Volume per atom and density for a set of crystals of space group I4/mmm that contain aluminium

Below are 12 crystals of space group I4/mmm that contain aluminium with their volume per atom and density. The values come from r2SCAN calculations run in GPAW 26.7.0. The mean atomic mass comes from the formula alone, not from the calculations.

```json
[
  {"crystal": "Sc2AlN3", "volume per atom (Å³)": 10.51, "mean atomic mass (u)": 26, "density (g/cm³)": 4.2},
  {"crystal": "ScAl8Cu4", "volume per atom (Å³)": 14.65, "mean atomic mass (u)": 40, "density (g/cm³)": 4.5},
  {"crystal": "LuAl8Cu4", "volume per atom (Å³)": 14.84, "mean atomic mass (u)": 50, "density (g/cm³)": 5.6},
  {"crystal": "YAl8Cu4", "volume per atom (Å³)": 15.04, "mean atomic mass (u)": 43, "density (g/cm³)": 4.7},
  {"crystal": "LaAl8Cu4", "volume per atom (Å³)": 15.55, "mean atomic mass (u)": 47, "density (g/cm³)": 5.0},
  {"crystal": "ScAlTl2F8", "volume per atom (Å³)": 15.76, "mean atomic mass (u)": 53, "density (g/cm³)": 5.6},
  {"crystal": "Al", "volume per atom (Å³)": 15.97, "mean atomic mass (u)": 27, "density (g/cm³)": 2.8},
  {"crystal": "AlAu2", "volume per atom (Å³)": 16.54, "mean atomic mass (u)": 140, "density (g/cm³)": 14.1},
  {"crystal": "MgAl2", "volume per atom (Å³)": 17.85, "mean atomic mass (u)": 26, "density (g/cm³)": 2.4},
  {"crystal": "YScAl2As4", "volume per atom (Å³)": 21.01, "mean atomic mass (u)": 61, "density (g/cm³)": 4.8},
  {"crystal": "LaAl4", "volume per atom (Å³)": 21.22, "mean atomic mass (u)": 49, "density (g/cm³)": 3.9},
  {"crystal": "AlIn3", "volume per atom (Å³)": 23.79, "mean atomic mass (u)": 93, "density (g/cm³)": 6.5}
]
```

- The density is highest for AlAu2, at 14.1 g/cm³, and lowest for MgAl2, at 2.4 g/cm³.
- In most pairs of crystals, the one with the higher density also has the higher mean atomic mass.
- ScAl8Cu4 and LaAl4 go against this. Although ScAl8Cu4 has the higher density of the two (4.5 g/cm³ and 3.9 g/cm³), its mean atomic mass of 40 u is lower than the 49 u of LaAl4.
- On average, the atoms of LaAl4 weigh more than those of ScAl8Cu4. It is still the less dense of the two, since each of its atoms occupies 21.22 Å³, while those of ScAl8Cu4 occupy 14.65 Å³.
- The tendency also fails for LuAl8Cu4 and YScAl2As4. With 5.6 g/cm³ against 4.8 g/cm³, LuAl8Cu4 has the higher density, but its mean atomic mass is lower: 50 u compared with 61 u for YScAl2As4.
- YScAl2As4 has the heavier atoms, yet it is the less dense of the two. The reason is that its atoms take up more room: 21.01 Å³ per atom against 14.84 Å³ for LuAl8Cu4.
- In the series ScAl8Cu4 4.5 g/cm³, YAl8Cu4 4.7 g/cm³, LaAl8Cu4 5.0 g/cm³, only one element changes, moving down its group, and the density increases every time.